## Minimum direct gap and maximum atomic spin moment in crystals of three elements from calculations

The table below gives the minimum direct gap and maximum atomic spin moment for 6 crystals of three elements. All numbers come from vdW-DF-C09 calculations run in SIESTA. The crystal structures had been relaxed with PBEsol before these calculations.

```
crystal          minimum direct gap (eV)  max. spin moment of an atom (μB)
TiMnO3 (R3c)                        0.88                             4.099
CsMnSb (P4/nmm)                     0.71                             4.050
RbMnSb (P4/nmm)                     0.74                             4.035
BiFeO3 (R3c)                        0.82                             3.642
KFeSe2 (C2/c)                       0.53                             2.684
TiNiO3 (R3c)                        0.97                             1.331
```

There is no obvious pattern linking the maximum atomic spin moment to the minimum direct gap in these data. The 3 crystals that contain manganese have a mean maximum atomic spin moment of 4.061 μB. The other crystals have a mean maximum atomic spin moment of 2.552 μB.